### Crystals that contain germanium, computed effective electron mass, volume per atom, minimum direct gap and density

Below are the effective electron mass, volume per atom, minimum direct gap and density of 17 crystals that contain germanium, each obtained from a PBEsol calculation in the unnamed plane-wave code.

\begin{tabular}{lrrrr}
\hline
crystal & electron mass (mₑ) & volume per atom (Å³) & minimum direct gap (eV) & density (g/cm³) \\
\hline
Cs4ZrGeCl12 (R-3m) & 1.092 & 30.25 & 2.6 & 3.4 \\
Mg2Ge2Sb3P (C2) & 0.069 & 28.45 & 0.5 & 4.3 \\
Hf3GeO8 (P312) & 0.708 & 26.74 & 4.6 & 3.8 \\
GeSe4C (C2/m) & 0.176 & 26.39 & 0.6 & 4.2 \\
HfGeO4 (P-6m2) & 0.740 & 25.23 & 4.4 & 3.5 \\
HfSiGe2O8 (P3m1) & 0.533 & 21.96 & 3.2 & 3.0 \\
SrGeF6 (Fm-3m) & 0.663 & 18.54 & 6.3 & 3.1 \\
GeSn2N4 (Pm) & 0.139 & 14.85 & 0.5 & 5.8 \\
Ge2CO6 (C222) & 0.485 & 13.08 & 3.4 & 3.6 \\
HfGeSn2O8 (Pm) & 0.324 & 13.05 & 2.1 & 6.5 \\
SiGeN2O (Cc) & 0.425 & 12.88 & 3.8 & 3.7 \\
SrTiGeO5 (P2\_1/c) & 1.036 & 12.71 & 3.0 & 4.7 \\
Li4Mg2SiGeO8 (Pm) & 0.469 & 10.47 & 4.3 & 3.0 \\
HfSiGe2O8 (Pm) & 0.400 & 9.77 & 1.8 & 6.8 \\
SiGe2SnO8 (P-1) & 0.256 & 9.65 & 1.8 & 6.0 \\
GeO2 (P4\_2/mnm) & 0.230 & 9.43 & 1.6 & 6.1 \\
GeO2 (Pbcn) & 0.217 & 9.23 & 1.9 & 6.3 \\
\hline
\end{tabular}

Of the listed crystals, 3 contain tin. Their mean minimum direct gap is 1.5 eV, against 3.0 eV for the remainder. In most cases, the minimum direct gap is larger where the effective electron mass is larger. Cs4ZrGeCl12 has a larger effective electron mass than Li4Mg2SiGeO8 (1.092 mₑ against 0.469 mₑ). Its minimum direct gap is nevertheless smaller: 2.6 eV against 4.3 eV.